Calculation setup: r2SCAN, code GPAW. The table gives defect formation energy and maximum shift of a host atom for 20 point defects in crystals that contain germanium.

\begin{tabular}{lrrrr}
\hline
crystal & crystal structure & defect & defect formation energy (eV) & max. shift of a host atom (Å) \\
\hline
Si3Ge5 & P3m1 & Kr interstitial, cell of 33 atoms & 6.204 & 2.465 \\
Ge5C & P3m1 & H interstitial, cell of 25 atoms & -0.356 & 0.759 \\
Ge4Te3S & Pm & Te-on-Ge antisite (site 4 of 4), cell of 32 atoms & 1.082 & 0.588 \\
Ge4SnTe3Se2 & Cm & H interstitial, cell of 31 atoms & 1.503 & 0.565 \\
Si10Ge12SnPb & P1 & Si vacancy (site 6 of 10), cell of 23 atoms & 2.574 & 0.533 \\
MgGeCS & Pmm2 & S-on-Ge antisite, cell of 32 atoms & 1.887 & 0.406 \\
Si3GeO8 & Cmmm & O vacancy (site 1 of 3), cell of 23 atoms & 5.644 & 0.396 \\
SiGe3 & P-6m2 & Ge vacancy (site 2 of 3), cell of 31 atoms & 2.581 & 0.369 \\
SiGe2 & P3m1 & Si vacancy (site 2 of 2), cell of 23 atoms & 2.673 & 0.344 \\
YTiGe & P4/nmm & Y interstitial, cell of 25 atoms & 4.051 & 0.338 \\
Si11Ge & Pmm2 & Si vacancy (site 5 of 7), cell of 23 atoms & 3.588 & 0.324 \\
SiGe & P-6m2 & Si vacancy, cell of 35 atoms & 3.035 & 0.240 \\
Si3Ge & Pm & Si vacancy (site 3 of 9), cell of 23 atoms & 3.067 & 0.237 \\
GeTe & R3m & Te-on-Ge antisite, cell of 32 atoms & 0.691 & 0.234 \\
GeO2 & P4\_2/mnm & H interstitial, cell of 25 atoms & 2.309 & 0.223 \\
Si5Ge3 & Amm2 & Ge interstitial, cell of 33 atoms & 4.288 & 0.139 \\
Ge7C & P-43m & C vacancy, cell of 31 atoms & 0.171 & 0.124 \\
Ge & diamond & Ge interstitial, cell of 33 atoms & 4.517 & 0.123 \\
NbGe3 & Pm-3n & Ge-on-Nb antisite, cell of 32 atoms & 0.706 & 0.114 \\
Ru4SiGe3 & R3 & Ge-on-Si antisite, cell of 32 atoms & 0.635 & 0.054 \\
\hline
\end{tabular}

There is no discernible trend of defect formation energy with maximum shift of a host atom among these entries. The C vacancy in Ge7C and the Ge interstitial in Ge have nearly the same maximum shift of a host atom (0.124 Å and 0.123 Å) but clearly different defect formation energy (0.171 eV and 4.517 eV).

All defects are neutral. Energies refer to atoms exchanged with the pure elements.